### Calculated maximum atomic spin moment, mean nearest-neighbour distance and band gap of crystals that contain oxygen

For 12 crystals that contain oxygen, we calculated the maximum atomic spin moment, mean nearest-neighbour distance and band gap with PBEsol, using GPAW. The results are collected in the table below. Calculations of this kind do not show whether all of these crystals can be made, and some of them exist only on paper.

| crystal | max. spin moment of an atom (μB) | mean nearest-neighbour distance (Å) | band gap (eV) |
|---|---|---|---|
| Mn2CoO3 (P-3m1) | 4.01 | 2.13 | 0.0 |
| TaFeO4 (C2/m) | 3.97 | 1.91 | 0.3 |
| Mn2SeO (R-3m) | 3.87 | 2.32 | 0.0 |
| Ba2FeMoO6 (Fm-3m) | 3.66 | 2.14 | 0.0 |
| Fe2Ni2O (Cmmm) | 2.90 | 1.97 | 0.0 |
| MnO2 (Pnma) | 2.76 | 1.89 | 0.5 |
| CoPdTeO (R3m) | 1.95 | 2.10 | 0.0 |
| CaY2CrO6 (R-3) | 1.86 | 2.01 | 0.0 |
| SrRu2PbO6 (I-42m) | 1.03 | 2.09 | 0.0 |
| NbVIr2O8 (Pmmm) | 0.81 | 1.96 | 0.0 |
| BaSrRhO4 (I4mm) | 0.26 | 2.16 | 0.0 |
| Hf2TiNbO8 (Pmmm) | 0.24 | 2.02 | 0.0 |

The band gap and the mean nearest-neighbour distance broadly move in opposite directions: a larger band gap usually goes with a smaller mean nearest-neighbour distance. The mean nearest-neighbour distance ranges from 1.89 Å for MnO2 to 2.32 Å for Mn2SeO.